## Crystals of space group Pbam that contain oxygen: lattice parameter a and effective hole mass

What follows is a table of lattice parameter a and effective hole mass for 10 crystals of space group Pbam that contain oxygen, computed with PBEsol in VASP.

| crystal | a (Å) | hole mass (mₑ) |
|---|---|---|
| Al4Bi2O9 | 7.6927 | 1.9 |
| Ge2SnO4 | 7.2128 | 1.1 |
| Ba2PbO4 | 6.4746 | 1.6 |
| Sr2PbO4 | 6.1511 | 2.4 |
| BaTa2O6 | 6.0867 | 1.7 |
| Ca2PbO4 | 5.8185 | 1.8 |
| Ta2O5 | 5.7095 | 4.9 |
| Nb2O5 | 5.6533 | 4.6 |
| Mg2SnO4 | 5.1675 | 1.6 |
| Zn2SiO4 | 4.9262 | 1.2 |

Al4Bi2O9 has the largest lattice parameter a in the table, at 7.6927 Å. The smallest lattice parameter a belongs to Zn2SiO4, at 4.9262 Å. I could not find any clear connection between the lattice parameter a and the effective hole mass in these crystals. With a lattice parameter a of 5.8185 Å, Ca2PbO4 is very close to Ta2O5 at 5.7095 Å. Even so, the effective hole mass of Ca2PbO4 is 1.8 mₑ, clearly apart from the 4.9 mₑ of Ta2O5. Take Ca2PbO4 5.8185 Å, Sr2PbO4 6.1511 Å, Ba2PbO4 6.4746 Å. Only one element is replaced each time, by the next one down the same group, and the lattice parameter a goes up at each step.